The table collects HISS results from the unnamed code for the minimum direct gaps of 11 crystals of two elements. We use crystal structures that were previously relaxed with HSE06. The calculations do not produce the mean atomic mass, which follows from the chemical formula.

\begin{tabular}{lrrr}
\hline
crystal & structure & mean atomic mass (u) & minimum direct gap (eV) \\
\hline
BeO & P4\_2/mnm & 12.5 & 10.413 \\
Ga2O3 & Pbcn & 37.5 & 5.623 \\
GeN2 & Pa-3 & 33.5 & 5.321 \\
TeO2 & P2\_12\_12\_1 & 53.2 & 5.205 \\
TiO2 & Pbcn & 26.6 & 5.061 \\
In2O3 & R-3c & 55.5 & 3.782 \\
SiSe2 & C222\_1 & 62.0 & 3.314 \\
GeSe2 & I-42d & 76.9 & 3.206 \\
Pb3O4 & Pbam & 97.9 & 3.100 \\
Sn2Te5 & C2/m & 125.1 & 1.308 \\
RuSi & P2\_13 & 64.6 & 1.093 \\
\hline
\end{tabular}

BeO has the largest minimum direct gap in the table (10.413 eV), and RuSi has the smallest minimum direct gap (1.093 eV). The minimum direct gap and the mean atomic mass run in opposite directions, with a larger minimum direct gap generally going with a lower mean atomic mass.

The tendency does not hold for Ga2O3 and TiO2. With a minimum direct gap of 5.623 eV, Ga2O3 exceeds TiO2 (5.061 eV) in this respect, but its mean atomic mass of 37.5 u is higher than that of TiO2, which is 26.6 u. The 6 crystals that contain oxygen have a mean minimum direct gap of 5.531 eV, and the others one of 2.848 eV.